Survey of mean nearest-neighbour distance and density across crystals that contain palladium

The following 15 crystals that contain palladium were calculated with EAM. The program was LAMMPS. The table shows their mean nearest-neighbour distance and density. The column for mean atomic mass is taken from the formula alone, not from the calculations.

```json
[
  {"crystal": "Au3Pd", "structure": "C2/m", "mean nearest-neighbour distance (Å)": 2.837, "mean atomic mass (u)": 174.33, "density (g/cm³)": 17.65},
  {"crystal": "Ta6PdPt", "structure": "P4/mmm", "mean nearest-neighbour distance (Å)": 2.848, "mean atomic mass (u)": 173.40, "density (g/cm³)": 16.13},
  {"crystal": "AgAu2Pd", "structure": "F-43m", "mean nearest-neighbour distance (Å)": 2.780, "mean atomic mass (u)": 152.06, "density (g/cm³)": 15.26},
  {"crystal": "AuPd", "structure": "Imma", "mean nearest-neighbour distance (Å)": 2.815, "mean atomic mass (u)": 151.69, "density (g/cm³)": 15.91},
  {"crystal": "PdPt", "structure": "Fd-3m", "mean nearest-neighbour distance (Å)": 2.751, "mean atomic mass (u)": 150.75, "density (g/cm³)": 17.00},
  {"crystal": "AuPd3", "structure": "Fm-3m", "mean nearest-neighbour distance (Å)": 2.726, "mean atomic mass (u)": 129.06, "density (g/cm³)": 13.74},
  {"crystal": "Co2PdPt", "structure": "Cmmm", "mean nearest-neighbour distance (Å)": 2.620, "mean atomic mass (u)": 104.84, "density (g/cm³)": 13.44},
  {"crystal": "Pd4Mo", "structure": "I4/m", "mean nearest-neighbour distance (Å)": 2.779, "mean atomic mass (u)": 104.33, "density (g/cm³)": 11.26},
  {"crystal": "ZrPd6Mo", "structure": "Pmm2", "mean nearest-neighbour distance (Å)": 2.785, "mean atomic mass (u)": 103.21, "density (g/cm³)": 10.54},
  {"crystal": "AlPd4", "structure": "I4/m", "mean nearest-neighbour distance (Å)": 2.754, "mean atomic mass (u)": 90.53, "density (g/cm³)": 9.97},
  {"crystal": "Cu3Pd5", "structure": "I4/mmm", "mean nearest-neighbour distance (Å)": 2.687, "mean atomic mass (u)": 90.34, "density (g/cm³)": 10.86},
  {"crystal": "Ni3Pd2", "structure": "I4/mmm", "mean nearest-neighbour distance (Å)": 2.539, "mean atomic mass (u)": 77.78, "density (g/cm³)": 10.24},
  {"crystal": "Co5Pd2", "structure": "R-3m", "mean nearest-neighbour distance (Å)": 2.530, "mean atomic mass (u)": 72.50, "density (g/cm³)": 9.69},
  {"crystal": "Ni3Pd", "structure": "Fm-3m", "mean nearest-neighbour distance (Å)": 2.524, "mean atomic mass (u)": 70.62, "density (g/cm³)": 9.47},
  {"crystal": "Fe3Co8Pd", "structure": "P2/m", "mean nearest-neighbour distance (Å)": 2.506, "mean atomic mass (u)": 62.12, "density (g/cm³)": 8.85}
]
```

A trend is visible. Crystals with a higher mean atomic mass mostly show a larger mean nearest-neighbour distance. Not every pair follows this. PdPt has a mean atomic mass of 150.75 u, and ZrPd6Mo one of 103.21 u. The mean nearest-neighbour distance of PdPt is smaller, however, at 2.751 Å compared with 2.785 Å. Co2PdPt and AlPd4 also run against the tendency. With 104.84 u, the mean atomic mass of Co2PdPt is higher than the 90.53 u of AlPd4. The mean nearest-neighbour distance of Co2PdPt, at 2.620 Å, is smaller than that of AlPd4, at 2.754 Å. The mean nearest-neighbour distance reaches its maximum for Ta6PdPt and its minimum for Fe3Co8Pd. The two values are 2.848 Å and 2.506 Å.